The following table gives calculated values for 14 point defects in crystals that contain copper: the distance to the site's neighbours and change in volume per atom, obtained with PBE+D3(BJ) in VASP.

```
crystal         crystal structure                                           defect  mean distance to neighbours (Å)  change in volume (%)
CuBiSCl2                     Cmcm                                           25% Sn                           2.9862                 -0.50
CuSnO2                       P4mm                       In-doped, cell of 32 atoms                           2.2188                  4.36
CuC2S2N2                      P-1                                          12.5% B                           1.2842                 -0.66
GaCuI4                       C2/m                                         16.7% Si                           2.8659                  0.17
CuBr2                        C2/m  25% Al, −0.8% biaxial strain in the (001) plane                           2.4373                  2.46
Al2Cu2Bi2S3Cl8             P6_3/m                       Sn-doped, cell of 34 atoms                           2.8240                 -0.21
Sr2CuBr2O2                 I4/mmm                       Te-doped, cell of 35 atoms                           3.0797                  0.87
CuTe                         Pmmn                                         12.5% Bi                           2.8042                 -0.11
Ta2CuS4                      P3m1                       Br-doped, cell of 28 atoms                           2.6428                  0.87
LaCuBi2Se5                   P3m1                       Sb-doped, cell of 36 atoms                           2.9957                 -0.08
Al2Cu                      I4/mmm                       Ag-doped, cell of 27 atoms                           2.7131                  1.82
ZnCu5Te2S4                   P3m1                                          8.33% P                           2.2052                 -0.39
CuH2SO5                       P-1                                             5% N                           1.5762                 -0.17
Cu2BrCl                    P4_2cm                       Ag-doped, cell of 32 atoms                           2.4766                  1.35
```

The change in volume per atom does not rise or fall with the distance to the site's neighbours in any consistent manner here. If we take only the 3 crystals that contain bismuth, the mean distance to the site's neighbours is 2.9353 Å. The crystals outside this group give a mean of 2.3913 Å. No crystal in the table has a distance to the site's neighbours above that of Te-doped Sr2CuBr2O2, which is 3.0797 Å, and none has one below that of CuC2S2N2 with 12.5% B, which is 1.2842 Å.